Computed mean nearest-neighbour distance and density of selected crystals that contain copper

Calculations with PBEsol in GPAW 26.7.0 supplied the mean nearest-neighbour distance and density shown below for 8 crystals that contain copper. Mean atomic masses are derived from the formulae, not from the calculations.

| crystal | structure | mean nearest-neighbour distance (Å) | density (g/cm³) | mean atomic mass (u) |
|---|---|---|---|---|
| Mg2Cu2SnSb | Pmn2_1 | 2.65 | 6.0 | 69.4 |
| Cu5Sn | R32 | 2.60 | 9.3 | 72.7 |
| Cu4Ag2AuSn | P3m1 | 2.59 | 10.6 | 98.2 |
| V13Cu3 | P4/mmm | 2.54 | 6.9 | 53.3 |
| CdCu2SnSe4 | I-4 | 2.45 | 5.8 | 84.3 |
| In3Cu5O4 | Cm | 1.92 | 6.5 | 60.5 |
| Cu2OF2 | I4_1/amd | 1.91 | 3.8 | 36.2 |
| VCu3O4 | I-42m | 1.86 | 5.6 | 38.2 |

On the whole, the mean atomic mass is higher where the density is higher. Compared with CdCu2SnSe4, V13Cu3 has the higher density (6.9 g/cm³ against 5.8 g/cm³) and yet the lower mean atomic mass (53.3 u against 84.3 u). That CdCu2SnSe4 is less dense than V13Cu3 while having heavier atoms is explained entirely by the greater room its atoms occupy, 24.06 Å³ per atom compared with 12.76 Å³. Density is mean atomic mass over volume per atom.